Results for crystals of space group I4/mcm that contain oxygen: volume per atom, density and lattice parameter c

Here you find 10 crystals of space group I4/mcm that contain oxygen, each with its volume per atom, density and lattice parameter c. These numbers come from PET-OMAD-S calculations run in UPET.

```
crystal  volume per atom (Å³)  density (g/cm³)   c (Å)
CaTiO3                 11.040             4.09  7.7537
TiZnO3                 10.314             5.19  7.3412
SrZrO3                 13.680             5.51  8.3203
BaZrO3                 14.616             6.28  8.3781
CdTiO3                 10.973             6.30  7.6291
SrSnO3                 13.204             6.40  8.2358
LaAlO3                 10.974             6.47  7.6299
SrBiNO2                14.796             7.69  8.5138
SrHfO3                 13.428             7.77  8.2507
PbTiO3                 12.043             8.36  7.8490
```

The lattice parameter c is largest for SrBiNO2 (8.5138 Å) and smallest for TiZnO3 (7.3412 Å). The order by lattice parameter c and the order by volume per atom are identical, without a single exception. The 4 crystals that contain titanium have a mean lattice parameter c of 7.6433 Å, while the others average 8.2214 Å.